Here are 9 crystals of two elements together with their minimum direct gaps. These values are calculated, not measured: the method is MS2, and the program is GPAW 26.7.0. Before these calculations, the crystal structures had been relaxed with r2SCAN. Unlike the other columns, the mean atomic mass was not calculated with the method above but worked out from the formula.

```
crystal            mean atomic mass (u)  minimum direct gap (eV)
GaSb (wurtzite)                      96                    0.302
SnTe (P6_3/mmc)                     123                    0.390
SnC (zinc blende)                    65                    0.740
Si5Ge (P-6m2)                        36                    1.437
ZnS (wurtzite)                       49                    2.574
AlP (wurtzite)                       29                    3.048
SiC (P6_3mc)                         20                    3.690
HfO2 (P4_2/nmc)                      70                    5.024
CO2 (P3_221)                         15                    7.325
```

In most rows, the minimum direct gap is smaller when the mean atomic mass is higher. This is a tendency rather than a strict rule. A departure from this is found for HfO2 and Si5Ge. Although the mean atomic mass of HfO2 is higher (70 u versus 36 u), its minimum direct gap is larger (5.024 eV versus 1.437 eV).